## The maximum shift of a host atom and outward shift of the neighbours of silver vacancies in crystals that contain silver

Here are the maximum shift of a host atom and outward shift of the neighbours I calculated for 14 silver vacancies in crystals that contain silver, using EAM as implemented in LAMMPS.

| crystal | crystal structure | defect | max. shift of a host atom (Å) | mean outward shift of neighbours (Å) |
|---|---|---|---|---|
| Ag | fcc | Ag vacancy, cell of 26 atoms | 0.019 | 0.0 |
| AgW3 | P2/m | Ag vacancy, cell of 23 atoms | 0.107 | 0.0 |
| Ag2Au | Cm | Ag vacancy (site 2 of 8), cell of 35 atoms | 0.087 | 0.0 |
| Ag7Au | Pmm2 | Ag vacancy (site 1 of 7), cell of 31 atoms | 0.071 | 0.0 |
| Ag5Au3 | P-6m2 | Ag vacancy (site 1 of 3), cell of 23 atoms | 0.042 | 0.0 |
| Ag3Au | I4/mmm | Ag vacancy (site 2 of 2), cell of 31 atoms | 0.065 | 0.0 |
| Ag3Pd | Cu3Au type | Ag vacancy, cell of 31 atoms | 0.067 | 0.0 |
| AlAg | P3m1 | Ag vacancy (site 3 of 4), cell of 31 atoms | 0.104 | 0.0 |
| AgAu | R-3m | Ag vacancy, cell of 31 atoms | 0.057 | 0.0 |
| Ag2AuPd | Pmm2 | Ag vacancy (next to 6 Ag, 2 Au and 4 Pd), cell of 31 atoms | 0.074 | 0.0 |
| AlAg3 | Cu3Au type | Ag vacancy, cell of 31 atoms | 0.050 | 0.0 |
| AgAu3 | C2/m | Ag vacancy, cell of 35 atoms | 0.081 | -0.1 |
| AgAu7 | Fm-3m | Ag vacancy, cell of 31 atoms | 0.051 | -0.1 |
| Al3Ag | Cu3Au type | Ag vacancy, cell of 31 atoms | 0.070 | -0.1 |

No crystal in the table has a maximum shift of a host atom above that of the Ag vacancy in AgW3, which is 0.107 Å, or below that of the Ag vacancy in Ag, which is 0.019 Å. Sorting the table by outward shift of the neighbours does not bring the maximum shift of a host atom into any recognisable order.